Crystals that contain germanium: minimum direct gaps

Calculations with WC in FLEUR gave the minimum direct gaps listed here for 13 crystals that contain germanium. Before these calculations, all structures had been relaxed with HSE06. No calculation is needed for the mean atomic mass, which follows from the formula.

| crystal | structure | mean atomic mass (u) | minimum direct gap (eV) |
|---|---|---|---|
| GeS2 | I-42d | 46 | 2.7 |
| SiGe | P3m1 | 50 | 0.6 |
| MgGeP2 | I-42d | 40 | 1.3 |
| Al2GeSe | I-42d | 51 | 1.3 |
| Ge4Te3Se | Pm | 94 | 0.4 |
| GeO2 | Pbcn | 35 | 2.1 |
| Ru4Si3Ge | R3 | 70 | 0.3 |
| CdGeP2 | I-42d | 62 | 0.7 |
| BeGeN2 | I-42d | 27 | 3.2 |
| La2MgGeO6 | R-3 | 47 | 4.5 |
| TiZn2GeO6 | R3 | 35 | 3.0 |
| GeTe | R3m | 100 | 0.7 |
| Ca2GeO4 | I4/mmm | 31 | 3.8 |

Of all entries, La2MgGeO6 has the largest minimum direct gap (4.5 eV) and Ru4Si3Ge the smallest (0.3 eV). Crystals with a higher mean atomic mass mostly have a smaller minimum direct gap. The tendency does not hold for La2MgGeO6 and GeO2. Although the mean atomic mass of La2MgGeO6, 47 u, is higher than that of GeO2, 35 u, its minimum direct gap of 4.5 eV is larger than the 2.1 eV of GeO2.